### Calculated maximum zone-centre phonon frequency without LO shift and minimum optical phonon frequency for crystals of three elements

We calculated the maximum zone-centre phonon frequency without LO shift and minimum optical phonon frequency of 9 crystals of three elements with MACE-MPA-0, using MACE, and list them in the table. The mean atomic mass needs no calculation of the crystal, since it follows from the formula alone.

```
crystal   structure  mean atomic mass (u)  max. phonon at Γ, no LO shift (cm⁻¹)  min. optical phonon at Γ (cm⁻¹)
GeSb2S4       I-4m2                    63                                225.21                             -174
LiInSe       P4/mmm                    67                                282.46                              -41
Mg3ZnSe4       C2/m                    57                                283.33                               60
Ni4Si3Ge         R3                    49                                351.48                              126
Ti3TlC        Pm-3m                    72                                402.77                               93
Ti2HgC2        P4mm                    64                                564.89                              -34
Sc2ZnO4      spinel                    31                                603.32                              109
W3MoC4         Imm2                    87                                659.66                              143
ScAlO3         R-3c                    24                                731.48                             -225
```

Of the crystals in the table, ScAlO3 has the highest maximum zone-centre phonon frequency without LO shift, at 731.48 cm⁻¹, while GeSb2S4 has the lowest, at 225.21 cm⁻¹. The minimum optical phonon frequency does not follow the maximum zone-centre phonon frequency without LO shift in any clear way here.

Looking at the phonon table, we read any negative frequency as an imaginary one, since that is how imaginary frequencies are recorded here, and conclude that the structure is not stable in this form.